Density of states near the Fermi level, outward shift of the neighbours and defect formation energy for a set of point defects in crystals that contain phosphorus

We report the density of states near the Fermi level, outward shift of the neighbours and defect formation energy of 7 point defects in crystals that contain phosphorus, calculated at the PBE level with GPAW.

| crystal | crystal structure | defect | DOS within 0.4 eV of the Fermi level (states/eV per atom) | mean outward shift of neighbours (Å) | defect formation energy (eV) |
|---|---|---|---|---|---|
| TaP2 | I4/mmm | P vacancy, cell of 26 atoms | 0.36 | -0.001 | -0.6 |
| AlInB2P4 | R3m | In vacancy, cell of 31 atoms | 0.16 | -0.520 | -0.4 |
| BeGeAsP | Pm | Be-on-Ge antisite (site 2 of 2), cell of 32 atoms | 0.19 | -0.172 | 0.4 |
| Li4Fe3MoP4 | Amm2 | Li vacancy (next to 4 Fe and 5 P), cell of 23 atoms | 0.54 | -0.010 | 1.6 |
| Hf2Ti2P3 | R3 | Hf vacancy (next to 6 P and 3 Ti), cell of 27 atoms | 0.58 | -0.043 | 2.1 |
| Sc2PBr3 | P4/mmm | P-on-Br antisite (2-fold site), cell of 24 atoms | 0.34 | -0.151 | 2.9 |
| TaWMo5P7 | P3m1 | Ta-on-P antisite (site 3 of 7), cell of 42 atoms | 0.44 | 0.197 | 4.2 |

The data show a tendency for outward shift of the neighbours to be larger where density of states near the Fermi level is higher. For the Hf vacancy in Hf2Ti2P3 and the P vacancy in TaP2, the trend is reversed: 0.58 states/eV per atom against 0.36 states/eV per atom in density of states near the Fermi level, but -0.043 Å against -0.001 Å in outward shift of the neighbours, so the outward shift of the neighbours of the Hf vacancy in Hf2Ti2P3 is smaller. We find the smallest outward shift of the neighbours for the In vacancy in AlInB2P4, -0.520 Å, and the largest for the Ta-on-P antisite in TaWMo5P7, 0.197 Å. The defects considered are neutral. Their energies are given for atoms exchanged with the pure elements.